Crystals that contain arsenic: mean nearest-neighbour distance, bulk modulus and effective hole mass

Below are 14 crystals that contain arsenic with their mean nearest-neighbour distance, bulk modulus and effective hole mass. All values were calculated with r2SCAN using the unnamed code.

```
crystal,mean nearest-neighbour distance (Å),bulk modulus (GPa),hole mass (mₑ)
Al2SbAs (P-4m2),2.5363,64.24,0.2
Al6Sb3AsP2 (P31m),2.4700,66.59,0.3
AlGaInAs3 (C222_1),2.4935,68.07,0.2
Al4Sb3As (P-43m),2.5701,59.69,0.2
Al3In3SbAs3P2 (P31m),2.4979,66.48,0.2
In4As3P (Pm),2.6027,60.12,0.1
Lu2VAsO8 (I-4m2),1.7881,150.92,5.7
AlGaInAs3 (Cm),2.4813,68.07,0.2
Cd2SiGeAs4 (I-4),2.4464,64.61,0.1
AlGa2In3As6 (P3m1),2.5235,63.74,0.1
RuAs2 (Pnnm),2.4568,163.12,0.3
AlAs (zinc blende),2.4586,75.90,0.3
Al4As3P (Pm),2.4171,79.32,0.4
GaInAsP (P-4m2),2.4747,70.21,0.1
```

Bulk modulus ranges from 59.69 GPa for Al4Sb3As to 163.12 GPa for RuAs2. On the whole, as mean nearest-neighbour distance rises, bulk modulus falls, with some departures. An exception: GaInAsP, with mean nearest-neighbour distance 2.4747 Å, has a bulk modulus of 70.21 GPa, while Cd2SiGeAs4, with mean nearest-neighbour distance 2.4464 Å, has 64.61 GPa. So GaInAsP has the larger mean nearest-neighbour distance, but its bulk modulus is higher.